The table lists the minimum direct gap and effective electron mass of 6 crystals that contain titanium, which we calculate with LDA in FLEUR MaX-R8.1. A relaxation with r2SCAN precedes these calculations and fixes the structures.

```
crystal           structure  minimum direct gap (eV)  electron mass (mₑ)
SrTiAl2O6            P4/mmm                      0.9               0.867
Hf3TiO8               Pm-3m                      1.5               1.412
TiO2               fluorite                      1.7               0.766
BaTiO3     cubic perovskite                      1.8               0.570
SrTiO3     cubic perovskite                      2.1               0.537
CaTiO3     cubic perovskite                      2.3               0.525
```

The effective electron mass ranges from 0.525 mₑ for CaTiO3 to 1.412 mₑ for Hf3TiO8. Crystals with a larger effective electron mass mostly have a smaller minimum direct gap. Hf3TiO8 and SrTiAl2O6 run against this tendency: Hf3TiO8 has the larger effective electron mass of the two (1.412 mₑ against 0.867 mₑ), yet its minimum direct gap, 1.5 eV, is larger than that of SrTiAl2O6, 0.9 eV.